### Calculated density and mean nearest-neighbour distance for crystals that contain arsenic

For 15 crystals that contain arsenic, we calculated the density and mean nearest-neighbour distance with PET-OMat-S in UPET, and the results are collected below. The mean atomic mass was worked out from the formula of each crystal, not from the calculations.

| crystal | structure | density (g/cm³) | mean atomic mass (u) | mean nearest-neighbour distance (Å) |
|---|---|---|---|---|
| Tl2Pt10AsP | Pmmm | 17.376 | 176.10 | 2.5755 |
| SbAsTe2Se | Imm2 | 6.083 | 106.17 | 2.8672 |
| AlIn4Sb2As3 | Cm | 5.140 | 95.45 | 2.6476 |
| ZnPbAsP | R3m | 6.005 | 94.62 | 2.5156 |
| Sr3SbAs | Pm-3m | 3.811 | 91.91 | 3.1675 |
| Ga4Sb3As | R3m | 5.245 | 89.89 | 2.6124 |
| BaNbMnAs2 | I-4m2 | 6.291 | 87.00 | 2.7504 |
| MoAs | P6_3/mmc | 8.693 | 85.44 | 2.5549 |
| In2AsP | R-3m | 6.200 | 83.88 | 2.7962 |
| GaIn2As2N | Cm | 5.719 | 77.20 | 2.2345 |
| GaSb2AsP2 | P3m1 | 4.152 | 75.02 | 2.5383 |
| Mn3WAs2P2 | Pm | 8.306 | 70.06 | 2.3680 |
| Al2InAs2P | P3m1 | 3.958 | 58.27 | 2.4815 |
| AlGa2AsN4 | P-4m2 | 4.952 | 37.17 | 1.9787 |
| B7As2P3N2 | Imm2 | 3.880 | 24.75 | 1.8704 |

Crystals with a higher mean atomic mass mostly show a larger mean nearest-neighbour distance as well, with some exceptions. Comparing ZnPbAsP and In2AsP shows an exception. The mean atomic mass is higher for ZnPbAsP (94.62 u) than for In2AsP (83.88 u). The mean nearest-neighbour distance, however, is smaller for ZnPbAsP (2.5156 Å) than for In2AsP (2.7962 Å). Likewise, Tl2Pt10AsP and Sr3SbAs do not follow the trend. The mean atomic mass of Tl2Pt10AsP is higher, at 176.10 u against 91.91 u for Sr3SbAs, yet the mean nearest-neighbour distance of Tl2Pt10AsP, 2.5755 Å, is smaller than that of Sr3SbAs, 3.1675 Å. Of all the entries, Sr3SbAs comes out with the largest mean nearest-neighbour distance (3.1675 Å) and B7As2P3N2 with the smallest mean nearest-neighbour distance (1.8704 Å).

It should be kept in mind that this sort of calculation does not establish whether the crystals can be made, and some are purely hypothetical.